**Fermi velocity and density of states near the Fermi level of crystals of space group P-6m2**

The Fermi velocity and density of states near the Fermi level listed here for 12 crystals of space group P-6m2 are calculated values. We obtained them with PBE in SIESTA 5.4.2. The crystal structures were relaxed beforehand with a different method, PBEsol. The column with the mean atomic mass was not calculated. It is simply worked out from the chemical formula.

| crystal | mean Fermi velocity (×10⁵ m/s) | DOS within 0.2 eV of the Fermi level (states/eV per atom) | mean atomic mass (u) |
|---|---|---|---|
| TaWN2 | 5.780 | 0.40 | 98.20 |
| Sc2V | 2.772 | 1.01 | 46.95 |
| Ag3Pd | 8.838 | 0.35 | 107.51 |
| Mo2BAs | 4.350 | 0.38 | 69.41 |
| HfTiN2 | 2.983 | 0.59 | 63.59 |
| FeNiIr2 | 3.209 | 1.07 | 124.74 |
| Mo2AsP | 5.742 | 0.43 | 74.45 |
| Mo2SbAs | 4.729 | 0.56 | 97.15 |
| TiTaSi2 | 6.697 | 0.41 | 71.25 |
| Ni2AsP | 5.572 | 0.49 | 55.82 |
| TiNbN2 | 2.437 | 0.61 | 42.20 |
| CuPt3 | 4.369 | 1.09 | 162.20 |

CuPt3 has the highest density of states near the Fermi level in the table, at 1.09 states/eV per atom. The lowest density of states near the Fermi level belongs to Ag3Pd, at 0.35 states/eV per atom. The density of states near the Fermi level and the Fermi velocity mostly move in opposite directions: a higher density of states near the Fermi level usually comes with a lower Fermi velocity. Compare Mo2AsP with Mo2BAs. Although Mo2AsP has the higher density of states near the Fermi level (0.43 states/eV per atom, against 0.38 states/eV per atom), its Fermi velocity of 5.742 ×10⁵ m/s is higher than the 4.350 ×10⁵ m/s of Mo2BAs. CuPt3 and HfTiN2 also go against the tendency. The density of states near the Fermi level of CuPt3 is 1.09 states/eV per atom and that of HfTiN2 is 0.59 states/eV per atom, while their Fermi velocities are 4.369 ×10⁵ m/s and 2.983 ×10⁵ m/s, so the Fermi velocity of CuPt3 is higher.